A data brief on crystals that contain cobalt: degrees of spin polarisation near the Fermi level

The degrees of spin polarisation near the Fermi level shown for the following 10 crystals that contain cobalt were obtained by calculation, with LAK as the method and VASP as the code. The structures used here come from an earlier relaxation with PBEsol. The mean atomic mass in the table follows from the chemical formula alone.

\begin{tabular}{lrrr}
\hline
crystal & structure & mean atomic mass (u) & degree of spin polarisation (\%) \\
\hline
Co3Ni2Ru3 & Pmm2 & 74.7 & 7 \\
Ti3Co3SiGe2 & P-62m & 54.9 & 13 \\
Al2CoCu2 & R3m & 48.0 & 17 \\
CoNi2Ru & R-3m & 69.3 & 42 \\
ZnCo3NiCu3 & P-6m2 & 61.4 & 54 \\
Co2Ru2Si3Ge & Pm & 59.6 & 56 \\
Co2NiCu2 & R3m & 60.7 & 56 \\
CoPt & CsCl type & 127.0 & 73 \\
CoNi & R-3m & 58.8 & 75 \\
TiAlCoRh & Pmmm & 59.2 & 86 \\
\hline
\end{tabular}

Across these entries, the degree of spin polarisation near the Fermi level and the mean atomic mass vary without an evident pattern between them. At 86 %, the degree of spin polarisation near the Fermi level of TiAlCoRh is the highest in the set. At the other end is Co3Ni2Ru3, with 7 %.